Table of density of states near the Fermi level, maximum atomic spin moment and degree of spin polarisation near the Fermi level, crystals of four elements

For 7 crystals of four elements, density of states near the Fermi level, maximum atomic spin moment and degree of spin polarisation near the Fermi level were calculated with LDA+U, using VASP. The results are tabulated below. Geometry came from a prior PBE relaxation. The mass column is derived from the formula alone.

```
crystal    structure  DOS within 0.2 eV of the Fermi level (states/eV per atom)  mean atomic mass (u)  max. spin moment of an atom (μB)  degree of spin polarisation (%)
La2AlFeO6     P4/mmm                                                      0.032                 45.66                               4.3                                4
La2TiFeO6     P4/mmm                                                      0.204                 47.75                               4.0                               75
La2FeCoO6     P4/mmm                                                      0.217                 48.86                               4.1                               26
La2AlRuO6       I4/m                                                      0.479                 50.19                               0.7                               74
Sc2AlRuO6       I4/m                                                      0.505                 31.40                               0.7                               78
AlRuBi2O6       I4/m                                                      0.525                 64.20                               0.8                               72
GdCdHgPt       F-43m                                                      0.572                166.33                               6.9                                5
```

Of all entries, Sc2AlRuO6 shows the highest degree of spin polarisation near the Fermi level (78 %) and La2AlFeO6 the lowest (4 %). Degree of spin polarisation near the Fermi level and maximum atomic spin moment tend to move in opposite directions: where degree of spin polarisation near the Fermi level is higher, maximum atomic spin moment is usually smaller. La2TiFeO6 and La2AlRuO6 go against this tendency. La2TiFeO6 has the higher degree of spin polarisation near the Fermi level (75 % against 74 %), yet its maximum atomic spin moment is larger: 4.0 μB against 0.7 μB.